Films with (110) faces: calculated band gap and surface energy

We calculate the band gap and surface energy of 7 films with (110) faces with r2SCAN, using VASP, and collect the results in the table below.

```
crystal      crystal structure    film  band gap (eV)  surface energy (J/m²)
YPO4(110)             I4_1/amd   9.7 Å           5.45                  1.071
CsCl(110)            CsCl type   5.6 Å           5.12                  0.182
RbBr(110)            rock salt   7.4 Å           4.27                  0.235
ZrTiO4(110)               C2/m  11.0 Å           3.71                  0.843
Y4TaN5(110)                 I4  21.1 Å           0.00                  1.880
YAg(110)             CsCl type  10.1 Å           0.00                  1.081
Ti4CO(110)              I4_1md   9.9 Å           0.00                  2.832
```

In general, a higher surface energy goes with a smaller band gap in this table. YPO4(110) does not fit this tendency: its surface energy is higher than that of RbBr(110) (1.071 J/m² against 0.235 J/m²), yet its band gap is larger, 5.45 eV against 4.27 eV. A similar surface energy does not guarantee a similar band gap: YPO4(110) and YAg(110) have 1.071 J/m² and 1.081 J/m², but 5.45 eV and 0.00 eV.